Density and volume per atom calculated for crystals that contain cobalt

For 8 crystals that contain cobalt we have calculated the density and volume per atom with LDA, using CP2K, and the results are collected in the following table. One column stands apart: the mean atomic mass is fixed by the formula and is not a result of the calculations.

| crystal | structure | density (g/cm³) | volume per atom (Å³) | mean atomic mass (u) |
|---|---|---|---|---|
| Al7CoCu4 | Cmm2 | 5.18 | 13.406 | 42 |
| Ti3Co3Si2Ge | P-62m | 6.64 | 12.477 | 50 |
| CoNiSi4 | R-3m | 5.16 | 12.327 | 38 |
| CoGe2 | Cmce | 8.27 | 13.660 | 68 |
| Co2NiGe6 | P-3m1 | 7.91 | 14.274 | 68 |
| Co4NiSi10 | Immm | 5.20 | 12.258 | 38 |
| Co3Ni3Sn4TeS3 | Cm | 7.94 | 15.712 | 75 |
| Co3Ni3Sn4Te2S2 | Cm | 8.27 | 16.460 | 82 |

As a broad tendency, the crystals with the higher mean atomic mass are also those with the larger volume per atom, but the tendency admits exceptions. Exceptions exist, and Ti3Co3Si2Ge and Al7CoCu4 provide one. Although Ti3Co3Si2Ge has the higher mean atomic mass of the two, 50 u against 42 u, its volume per atom of 12.477 Å³ is smaller than that of Al7CoCu4, 13.406 Å³. If we separate the 3 crystals that contain silicon from the rest, the mean volume per atom is 12.354 Å³ in the first group and 14.702 Å³ in the second. The largest volume per atom in the table belongs to Co3Ni3Sn4Te2S2 (16.460 Å³), the smallest to Co4NiSi10 (12.258 Å³).